Density of states near the Fermi level, work function and surface energy of films with (11-20) faces, computed values

All density of states near the Fermi level, work function and surface energy values for the 16 films with (11-20) faces below were calculated in Quantum ESPRESSO 7.5 at the PBE level.

\begin{tabular}{lrrrrr}
\hline
crystal & crystal structure & film & DOS within 0.2 eV of the Fermi level (states/eV per atom) & work function (eV) & surface energy (J/m²) \\
\hline
LaY(11-20) & P3m1 & 3.7 Å & 2.67 & 2.783 & 0.97 \\
Ti(11-20) & P6/mmm & 4.6 Å & 2.31 & 3.841 & 1.93 \\
ScNb(11-20) & WC type & 4.6 Å & 1.64 & 3.269 & 1.42 \\
RhRu(11-20) & R-3m & 8.1 Å & 1.53 & 4.368 & 2.66 \\
TaNbSi(11-20) & P3m1 & 5.0 Å & 0.88 & 4.145 & 1.91 \\
HfNbN2(11-20) & P-6m2 & 4.6 Å & 0.73 & 3.818 & 2.31 \\
ScV2BrN2(11-20) & P-6m2 & 9.4 Å & 0.69 & 3.592 & 0.48 \\
Hf2PN(11-20) & R-3m & 3.4 Å & 0.67 & 3.626 & 1.37 \\
GeSn(11-20) & NiAs type & 6.2 Å & 0.64 & 4.387 & 0.47 \\
NbMoN2(11-20) & P6\_3/mmc & 7.2 Å & 0.63 & 3.918 & 2.51 \\
Ca2P(11-20) & R-3m & 6.2 Å & 0.58 & 2.800 & 0.67 \\
AlCu(11-20) & R-3m & 9.7 Å & 0.40 & 4.303 & 1.10 \\
Bi(11-20) & R-3m & 4.6 Å & 0.34 & 4.035 & 0.23 \\
ZrHfC2(11-20) & R-3m & 9.9 Å & 0.32 & 3.383 & 3.40 \\
Al3Cu(11-20) & R-3m & 7.1 Å & 0.29 & 4.142 & 0.96 \\
WSi3C4(11-20) & P3m1 & 4.7 Å & 0.24 & 4.770 & 2.29 \\
\hline
\end{tabular}

At one end of the range stands ZrHfC2(11-20), whose surface energy of 3.40 J/m² is the highest in the table, and at the other end Bi(11-20), with 0.23 J/m². No consistent pattern links the surface energy to the density of states near the Fermi level among the crystals listed. Although the surface energy of Ti(11-20) (1.93 J/m²) is almost equal to that of TaNbSi(11-20) (1.91 J/m²), their densities of states near the Fermi level differ markedly, at 2.31 states/eV per atom and 0.88 states/eV per atom.